What follows is a table of formation energies for 14 crystals of three elements, computed with RPA@r2SCAN in VASP. All calculations start from structures already relaxed with r2SCAN+D3(BJ). Mean atomic masses are taken from the formulas rather than calculated.

| crystal | mean atomic mass (u) | formation energy (eV/atom) |
|---|---|---|
| SiCN2 (Pmn2_1) | 17.0 | 0.019 |
| SiP2C (Pmn2_1) | 25.5 | 0.380 |
| SeCO (R3m) | 35.7 | -0.373 |
| TeCO (R3m) | 51.9 | -0.154 |
| VWS4 (Cm) | 60.5 | -0.992 |
| SiTeS (Ima2) | 62.6 | -0.436 |
| Si2Te3S (Cm) | 78.5 | -0.244 |
| HfPtS4 (P-3m1) | 83.6 | -1.138 |
| NbMoSe4 (P-6m2) | 84.1 | -0.829 |
| SnTeSe (P2_1/m) | 108.4 | -0.232 |
| TaPtSe4 (P-3m1) | 115.3 | -0.619 |
| Hf2TeSe3 (Cm) | 120.2 | -1.336 |
| HfTeSe (P2_1/m) | 128.4 | -1.195 |
| BiTeI (P3m1) | 154.5 | -0.460 |

For Hf2TeSe3 the formation energy is -1.336 eV/atom, the lowest in the set, whereas SiP2C reaches 0.380 eV/atom, the highest. In general, a higher formation energy goes with a lower mean atomic mass in this table.

Against the tendency, SnTeSe and VWS4 stand the other way round in mean atomic mass: SnTeSe has the higher formation energy (-0.232 eV/atom vs. -0.992 eV/atom), but a mean atomic mass of 108.4 u, which is higher than 60.5 u. The 3 crystals that contain hafnium have a mean formation energy of -1.223 eV/atom, the others one of -0.358 eV/atom.